Work function and density of states near the Fermi level of films that contain lead, as calculated

For 7 films that contain lead we calculated the work function and density of states near the Fermi level with LDA in SIESTA 5.4.2, and the table collects the results. The crystal structures were relaxed beforehand with PBE, and these calculations start from those structures.

```
crystal	crystal structure	film	work function (eV)	DOS within 0.2 eV of the Fermi level (states/eV per atom)
Si2Ge3Pb(100)	I-4m2	6.2 Å	4.461	0.423
SiGe2Pb(11-20)	P3m1	10.6 Å	4.303	0.341
WPb2(0001)	P6_222	5.1 Å	3.994	1.032
CaZrGa2Pb2(010)	Amm2	6.5 Å	3.801	0.569
Na2Au2GePb(010)	Cm	9.3 Å	3.707	0.346
YAgPb(10-10)	P-62m	19.6 Å	2.984	0.259
Na2CdPb(110)	F-43m	8.0 Å	2.818	0.499
```

Of all the crystals here, WPb2(0001) has the highest density of states near the Fermi level, at 1.032 states/eV per atom, and YAgPb(10-10) has the lowest, at 0.259 states/eV per atom. Knowing the density of states near the Fermi level of a crystal here doesn't let you guess its work function. There is no clear pattern between them. For the 3 crystals that contain germanium, the density of states near the Fermi level averages 0.370 states/eV per atom, compared with 0.590 states/eV per atom for the remaining ones.